**Calculated elastic constant C33, shear modulus and elastic constant C11 of crystals that contain aluminium**

Listed here are 6 crystals that contain aluminium with their elastic constant C33, shear modulus and elastic constant C11. The values come from calculations with revPBE, run in GPAW.

```
crystal  structure  C33 (GPa)  shear modulus (GPa)  C11 (GPa)
InAlSb2      P-4m2       62.3                 23.8       77.5
Al2SbAs      P-4m2       86.1                 33.3      104.9
AlSb      wurtzite      101.4                 28.3       88.8
Al2SbAs       P3m1      117.1                 32.1       99.9
GaAlAs2       P3m1      134.3                 38.2      117.8
GaAlP2        P3m1      165.1                 46.4      145.4
```

A higher elastic constant C33 goes, on the whole, with a higher elastic constant C11. Compared with Al2SbAs (P-4m2), AlSb has a higher elastic constant C33, 101.4 GPa against 86.1 GPa. Even so, its elastic constant C11 of 88.8 GPa is lower than that of Al2SbAs (P-4m2), 104.9 GPa. The elastic constant C33 ranges from 62.3 GPa for InAlSb2 to 165.1 GPa for GaAlP2.